Below are band gap, maximum zone-centre phonon frequency without LO shift and effective electron mass of 7 crystals of four elements, calculated with r2SCAN using the unnamed code. The column of mean atomic mass is taken from the formulas alone.

```
crystal	structure	band gap (eV)	mean atomic mass (u)	max. phonon at Γ, no LO shift (cm⁻¹)	electron mass (mₑ)
ZnSnAsP	I2_12_12_1	0.75	72.50	328.22	0.1
ScPb2SbO6	Amm2	1.74	67.71	727.31	0.5
Al3In2As3P2	R3m	1.28	59.73	433.87	0.4
LuScTa2O8	I-4m2	4.49	59.15	963.31	1.2
K2TaBiO6	Fm-3m	1.14	56.41	839.34	0.3
YSc2In2N5	R3m	1.60	47.85	620.94	0.6
MgTaNbO6	P-42_1m	2.85	43.79	881.96	1.9
```

Crystals with a larger effective electron mass mostly have a larger band gap as well. YSc2In2N5 and ScPb2SbO6 go against this: YSc2In2N5 has the larger effective electron mass of the two (0.6 mₑ against 0.5 mₑ), yet its band gap is smaller, 1.60 eV against 1.74 eV. Of all entries, LuScTa2O8 has the largest band gap (4.49 eV) and ZnSnAsP the smallest (0.75 eV). Split by whether they contain tantalum, the crystals differ in mean band gap: 2.83 eV for those 3, 1.34 eV for the others.